# Films that contain oxygen: surface energy and mean nearest-neighbour distance

13 films that contain oxygen are listed below with their surface energy and mean nearest-neighbour distance. All values were calculated with SevenNet-l3i5 in SevenNet 0.13.0.

```
crystal        crystal structure    film  surface energy (J/m²)  mean nearest-neighbour distance (Å)
ZrTiO4(001)               I4_1/a  10.4 Å                   0.74                                1.902
Pb3O4(100)                  Pbam  13.6 Å                   0.23                                2.254
TiNbO4(010)                 Cmmm  13.5 Å                   0.51                                1.959
Al2O3(110)                  C2/m   8.6 Å                   1.79                                1.770
ZrSiO4(110)                F-43m   8.8 Å                   1.34                                1.687
ZnCdO2(100)               Pmn2_1  10.2 Å                   0.67                                2.014
BaHgO2(11-20)               R-3m   6.3 Å                   0.36                                2.143
CdO(11-20)              wurtzite   7.2 Å                   0.71                                2.162
HfSnO4(010)               P2_1/c   7.2 Å                   1.21                                2.025
SiO2(0001)                P3_221  10.9 Å                   2.19                                1.603
CuAgO2(010)                 C2/m   7.1 Å                   1.35                                1.937
ZrO2(100)               P4_2/nmc   9.0 Å                   1.27                                2.082
HfO2(100)               P4_2/nmc  19.5 Å                   1.10                                2.052
```

A higher surface energy mostly goes with a smaller mean nearest-neighbour distance in this table. ZrO2(100) runs against this: its surface energy is higher than that of TiNbO4(010) (1.27 J/m² against 0.51 J/m²), yet its mean nearest-neighbour distance is larger (2.082 Å against 1.959 Å). Of all entries, Pb3O4(100) shows the largest mean nearest-neighbour distance (2.254 Å) and SiO2(0001) the smallest mean nearest-neighbour distance (1.603 Å).